Lattice parameter b, density of states near the Fermi level and lattice parameter a of crystals of space group Pm that contain silicon

The table lists the lattice parameter b, density of states near the Fermi level and lattice parameter a of 8 crystals of space group Pm that contain silicon, calculated with PBEsol in VASP.

```
crystal	b (Å)	DOS within 0.2 eV of the Fermi level (states/eV per atom)	a (Å)
HfTiIr2Si4	3.86	0.548	4.6883
ZrTiPd2Si4	3.74	0.416	4.8421
Zr2CoNiSi4	3.69	0.348	5.1871
CoPtIr2Si4	3.35	0.265	5.3750
PdPtIr2Si4	3.54	0.151	5.4185
NiPtRu2Si4	3.08	0.212	5.4930
Ni2Ru2Si3Ge	3.00	0.350	5.5459
Si4Sn3C	3.72	0.203	5.6506
```

The density of states near the Fermi level and the lattice parameter a largely move in opposite directions. Compare Ni2Ru2Si3Ge with CoPtIr2Si4: Ni2Ru2Si3Ge has the higher density of states near the Fermi level (0.350 states/eV per atom versus 0.265 states/eV per atom) but the larger lattice parameter a (5.5459 Å versus 5.3750 Å). The 3 crystals that contain platinum have a mean density of states near the Fermi level of 0.209 states/eV per atom, the others one of 0.373 states/eV per atom.